Listed below are the change in volume per atom and distance to the site's neighbours of 11 point defects in crystals that contain indium. The values were calculated with VASP at the r2SCAN level.

| crystal | crystal structure | defect | change in volume (%) | mean distance to neighbours (Å) |
|---|---|---|---|---|
| Ga2InP3 | P3m1 | Cd-doped, cell of 24 atoms | 1.696 | 2.53 |
| AlGa2In2Sb5 | Imm2 | Cd-doped, cell of 30 atoms | 0.987 | 2.80 |
| CaIn2Si2 | P4mm | 8.33% Mg | −0.965 | 3.02 |
| Al5InSb6 | Pm | 8.33% Sn | 0.110 | 2.69 |
| GaIn5N6 | P31m | Hg-doped, cell of 36 atoms | 0.642 | 2.32 |
| Sc3InN2 | P6_3/mmc | As-doped, cell of 36 atoms | 3.711 | 2.52 |
| Al3InC3 | P-6m2 | 8.33% Sn | 2.125 | 2.19 |
| In4Sb3As | Amm2 | 12.5% Cd | −0.820 | 2.75 |
| InCuO2 | R-3m | Zn-doped, cell of 28 atoms | −2.216 | 2.14 |
| ScInN2 | P2/m | 16.7% Se | 18.796 | 2.74 |
| In2CdS4 | Ama2 | Ge-doped, cell of 28 atoms | −0.433 | 2.40 |

No clear relation between change in volume per atom and distance to the site's neighbours is apparent in this set. With 18.796 %, the change in volume per atom of ScInN2 with 16.7% Se is the largest in the set. The smallest change in volume per atom, −2.216 %, is calculated for Zn-doped InCuO2. When the crystals are divided according to whether they contain nitrogen, mean changes in volume per atom of 7.716 % (for the 3 that do) and 0.060 % (for the others) are obtained.